Results for crystals that contain arsenic: elastic constant C11, longitudinal speed of sound, elastic constant C33 and c-axis lattice thermal conductivity at 300 K

The table lists the elastic constant C11, longitudinal speed of sound, elastic constant C33 and c-axis lattice thermal conductivity at 300 K of 6 crystals that contain arsenic, which we calculate with PBEsol in VASP 6.6.1.

```
crystal             C11 (GPa)  longitudinal speed of sound (km/s)  C33 (GPa)  c-axis lattice thermal conductivity at 300 K (W/(m K))
Al2GaAs2P (P3m1)       141.68                               5.896        150                                                    21.8
Ga3InSb2As2 (P3m1)      99.01                               4.183        119                                                    13.5
Al4Sb3As (R3m)         101.99                               4.870        111                                                    22.2
In5As3P2 (R3m)         103.54                               4.295        111                                                    21.0
BaLiAs (P-6m2)          78.24                               3.892         81                                                     3.6
CsZnAs (P-6m2)          86.31                               3.497         52                                                     1.6
```

The c-axis lattice thermal conductivity at 300 K and the longitudinal speed of sound tend to move together: where the c-axis lattice thermal conductivity at 300 K is higher, the longitudinal speed of sound is usually higher too. Al4Sb3As departs from this tendency. Its c-axis lattice thermal conductivity at 300 K is higher than that of Al2GaAs2P (22.2 W/(m K) against 21.8 W/(m K)), but its longitudinal speed of sound is lower (4.870 km/s against 5.896 km/s). The longitudinal speed of sound is highest for Al2GaAs2P, at 5.896 km/s, and lowest for CsZnAs, at 3.497 km/s.